## Formation energy and elastic constant C13 in crystals of four elements, computed values

Using UPET with PET-OMat-S+D3(BJ), formation energy and elastic constant C13 were calculated for 7 crystals of four elements. The table gives the results. Mean atomic mass follows from the chemical formula alone and is given for comparison.

| crystal | mean atomic mass (u) | formation energy (eV/atom) | C13 (GPa) |
|---|---|---|---|
| GaTlSeS (P-6m2) | 96.3 | -0.3529 | 14 |
| ZrHfSnSe6 (P312) | 95.8 | -0.9630 | 15 |
| MgZn3Pb2Se6 (P31m) | 92.4 | -0.5567 | 29 |
| ZnCu2GeSe4 (I-4) | 72.6 | -0.3093 | 55 |
| MgCdGe2P4 (I-4) | 50.7 | -0.1912 | 56 |
| GaInBP3 (P3m1) | 48.0 | -0.0218 | 56 |
| Al2GaInN4 (P4/mmm) | 36.8 | -0.5547 | 131 |

The elastic constant C13 ranges from 14 GPa for GaTlSeS to 131 GPa for Al2GaInN4. In general, the elastic constant C13 falls as the mean atomic mass rises, with a few departures.